Table: Debye temperature and mean nearest-neighbour distance of crystals of space group P4/mmm that contain rhodium

The table lists the Debye temperature and mean nearest-neighbour distance of 6 crystals of space group P4/mmm that contain rhodium, calculated with PET-MAD-S 1.6 in UPET. Mean atomic masses are taken from the chemical formulas, not from the calculations.

| crystal | mean atomic mass (u) | elastic Debye temperature (K) | mean nearest-neighbour distance (Å) |
|---|---|---|---|
| Al2RhRu | 64.5 | 535.73 | 2.58 |
| Al5RhW2 | 75.7 | 414.74 | 2.69 |
| RhW | 143.4 | 368.16 | 2.74 |
| NbPtRh2 | 123.5 | 413.14 | 2.74 |
| Pt5Rh | 179.7 | 211.87 | 2.75 |
| PtRhMo6 | 109.2 | 300.91 | 2.77 |

In general, a larger mean nearest-neighbour distance goes with a lower Debye temperature in this table. The tendency does not hold for PtRhMo6 and Pt5Rh. Although PtRhMo6 has a larger mean nearest-neighbour distance (2.77 Å against 2.75 Å), its Debye temperature is higher (300.91 K against 211.87 K). The largest and smallest values of Debye temperature are found for Al2RhRu (535.73 K) and Pt5Rh (211.87 K) respectively.